### Crystals of space group P-43m that contain oxygen: density and lattice parameter a

This page collects the calculated density and lattice parameter a of 9 crystals of space group P-43m that contain oxygen, obtained with PET-OMat-S in UPET 0.3.1.

| crystal | density (g/cm³) | a (Å) |
|---|---|---|
| Zn4TeO3 | 5.751 | 5.02 |
| Zn4Te3O | 5.640 | 5.79 |
| Mg3ZnO4 | 3.416 | 4.62 |
| ZnCd3O4 | 6.147 | 5.01 |
| Hf3SnO8 | 9.639 | 5.13 |
| Hf3TiO8 | 9.059 | 5.07 |
| MgZn3O4 | 4.781 | 4.62 |
| ZrHf3O8 | 9.398 | 5.11 |
| NaLi7O4 | 2.054 | 4.79 |

Crystals with a higher density mostly have a larger lattice parameter a as well. Hf3TiO8 goes against this: its density is higher than that of Zn4Te3O (9.059 g/cm³ against 5.640 g/cm³), yet its lattice parameter a is smaller (5.07 Å against 5.79 Å).